## A look at volume per atom and density in crystals of space group C2/m that contain carbon

What follows are the calculated volume per atom and density of 9 crystals of space group C2/m that contain carbon. The method was PBE, and the program was VASP. The mean atomic mass is not a computed result. It follows directly from each formula.

| crystal | mean atomic mass (u) | volume per atom (Å³) | density (g/cm³) |
|---|---|---|---|
| B5C2 | 11.15 | 6.9 | 2.68 |
| SiC4 | 15.23 | 13.1 | 1.93 |
| KC | 25.55 | 26.8 | 1.58 |
| C2Cl3 | 26.07 | 27.1 | 1.60 |
| YMgC2N2 | 27.54 | 12.9 | 3.54 |
| Ti4C3 | 32.50 | 11.6 | 4.65 |
| Nb2C3 | 44.37 | 10.4 | 7.11 |
| Tm2MgC2 | 77.24 | 17.6 | 7.30 |
| In2C | 80.55 | 18.3 | 7.30 |

As a rule, the mean atomic mass is higher where the density is higher. B5C2 and KC go against this tendency. B5C2 has the higher density, 2.68 g/cm³ against 1.58 g/cm³. Yet its mean atomic mass is lower, 11.15 u against 25.55 u. KC is built from heavier atoms than B5C2. Even so, its density is lower. Each atom in KC has 26.8 Å³ of room, while in B5C2 it has only 6.9 Å³. Because density is mass per volume, the looser packing decides the outcome.